Values of formation energies in crystals that contain hafnium

Calculations with PBEsol in GPAW supplied the formation energies of the 10 crystals that contain hafnium shown in the table. Mean atomic masses in the table follow from the formulas and are not outputs of the calculations.

```
crystal        structure  mean atomic mass (u)  formation energy (eV/atom)
ZrHfTi2O8             P2                    41                      -3.289
SrCaHfNbO6           I-4                    50                      -3.109
Sr4ZrHf2TiO12       P4/m                    52                      -3.350
HfTi2CN2            P3m1                    52                      -1.567
Zr3HfTiN5           Imm2                    57                      -1.912
HfTiN2            P4/mmm                    64                      -1.858
HfTi2Pb3O9          Cmmm                    69                      -2.400
ZrHf2W3N6             P3                    90                      -1.053
ZrHfSe4           P2_1/c                    98                      -1.203
Hf2MnCo             I4mm                   118                      -0.312
```

The formation energy ranges from -3.350 eV/atom for Sr4ZrHf2TiO12 to -0.312 eV/atom for Hf2MnCo. A higher mean atomic mass tends to go with a higher formation energy, although not in every case. One departure from the trend concerns HfTi2Pb3O9 and HfTi2CN2. The mean atomic mass is 69 u for HfTi2Pb3O9 and 52 u for HfTi2CN2, while the formation energy is -2.400 eV/atom and -1.567 eV/atom respectively, so the formation energy of HfTi2Pb3O9 is lower. The mean formation energy is -3.037 eV/atom for the 4 crystals that contain oxygen and -1.317 eV/atom for all other crystals in the table.